We calculated the maximum shift of a host atom, outward shift of the neighbours and defect formation energy of 10 point defects in crystals that contain sodium using PET-OMat-S as implemented in UPET 0.3.1, and the results are collected in the following table.

```
crystal	crystal structure	defect	max. shift of a host atom (Å)	mean outward shift of neighbours (Å)	defect formation energy (eV)
NaFeAs	P4/nmm	Fe vacancy, cell of 23 atoms	0.2	-0.13	0.296
Na2MnCoAs2	P-4m2	Mn vacancy, cell of 23 atoms	0.3	-0.19	0.521
Na2BrN	P-6m2	Na vacancy (next to 6 Br), cell of 31 atoms	0.2	0.03	0.605
NaLiTa2O4	P-3m1	Na-on-Li antisite, −0.8% biaxial strain in the (0001) plane, cell of 32 atoms	0.1	0.07	1.040
NaCdSb	Pnma	Na vacancy, cell of 23 atoms	0.1	-0.03	1.161
Na3CuO2	Ibam	Na vacancy (4-fold site), cell of 23 atoms	2.5	0.01	1.308
NaPt2Se3	P6_3mc	Pt vacancy (4-fold site), cell of 23 atoms	1.4	0.16	1.627
K4Na2Al2As3P	Cm	As-on-Al antisite, cell of 24 atoms	0.1	0.12	1.814
NaCrS2	R-3m	Cr vacancy, cell of 27 atoms	0.2	0.19	3.784
Na3TaS4	P-43m	S vacancy, cell of 31 atoms	0.3	0.29	3.890
```

Among the crystals in the table, the S vacancy in Na3TaS4 has the largest outward shift of the neighbours (0.29 Å), whereas the Mn vacancy in Na2MnCoAs2 has the smallest (-0.19 Å). The outward shift of the neighbours and the defect formation energy tend to increase together, so that crystals whose outward shift of the neighbours is larger mostly show a higher defect formation energy.

For the Na vacancy in Na2BrN and the Na vacancy in NaCdSb the tendency does not hold. With 0.03 Å, the outward shift of the neighbours of the Na vacancy in Na2BrN is larger than the -0.03 Å of the Na vacancy in NaCdSb, yet its defect formation energy, 0.605 eV, is lower than 1.161 eV. The 3 crystals that contain arsenic have a mean outward shift of the neighbours of -0.07 Å, while the remaining ones average 0.10 Å. We treat the defects as neutral and give their energies for the exchange of atoms with the pure elements.